The table below lists the formation energy, Fermi velocity and lattice parameter a of 11 crystals of space group Pmm2 that contain carbon, and every value in it was calculated with PBE in the unnamed plane-wave code.

| crystal | formation energy (eV/atom) | mean Fermi velocity (×10⁵ m/s) | a (Å) |
|---|---|---|---|
| VSnPbC | 0.60 | 2.910 | 3.185 |
| Si2SnC | 0.45 | 8.293 | 3.248 |
| GeSn2C | 0.61 | 6.082 | 3.246 |
| ZrVSnC | 0.58 | 2.630 | 3.093 |
| NbVCN | -0.63 | 2.725 | 2.772 |
| TaGeSnC | 0.55 | 4.565 | 3.298 |
| TaNbCN | -0.71 | 3.661 | 2.873 |
| GeSnPbC | 0.79 | 6.096 | 3.638 |
| Nb2CN | -0.70 | 3.612 | 2.868 |
| SnGeSiC | 0.43 | 7.191 | 3.177 |
| ZrNbCN | -0.64 | 2.966 | 2.891 |

Of all the crystals listed, GeSnPbC has the highest formation energy (0.79 eV/atom) and TaNbCN the lowest (-0.71 eV/atom). As a rule of thumb for this table, a higher formation energy mostly comes with a larger lattice parameter a, even if not every pair of crystals follows it. The comparison of VSnPbC with Si2SnC goes against the trend. Although VSnPbC has the higher formation energy of the two, 0.60 eV/atom rather than 0.45 eV/atom, its lattice parameter a is smaller: 3.185 Å against 3.248 Å. A second exception comes from GeSn2C and TaGeSnC. Of the two, GeSn2C has the higher formation energy, 0.61 eV/atom against 0.55 eV/atom, yet its lattice parameter a of 3.246 Å is smaller than the 3.298 Å of TaGeSnC.